Results for films that contain silver: work function and density of states near the Fermi level

The following 8 films that contain silver were calculated with PBE in CP2K 2026.2. The table gives their work function and density of states near the Fermi level. Geometries come from a prior relaxation with PBEsol.

\begin{tabular}{lrrrr}
\hline
crystal & crystal structure & film & work function (eV) & DOS within 0.2 eV of the Fermi level (states/eV per atom) \\
\hline
CoAgSn2(100) & Pmn2\_1 & 3.9 Å & 3.943 & 0.7 \\
Al6Ag(100) & C2/m & 8.7 Å & 4.234 & 0.4 \\
AgAu(101) & P4/mmm & 7.0 Å & 4.892 & 0.3 \\
Ag2Au3(111) & – & 12 Å, Ag at the surface & 4.576 & 0.3 \\
Li2CdAg(110) & F-43m & 9.1 Å & 3.781 & 0.5 \\
Ag3Sn(100) & Pmmn & 7.2 Å & 4.444 & 0.3 \\
MgAg(110) & CsCl type & 11.6 Å & 4.116 & 0.3 \\
AlCoAg(100) & I4mm & 7.2 Å & 3.955 & 1.0 \\
\hline
\end{tabular}

The work function mostly decreases as the density of states near the Fermi level increases, with some exceptions. One exception is AlCoAg(100) compared with Li2CdAg(110). Its density of states near the Fermi level of 1.0 states/eV per atom exceeds the 0.5 states/eV per atom of Li2CdAg(110), while its work function of 3.955 eV is larger than the 3.781 eV of Li2CdAg(110).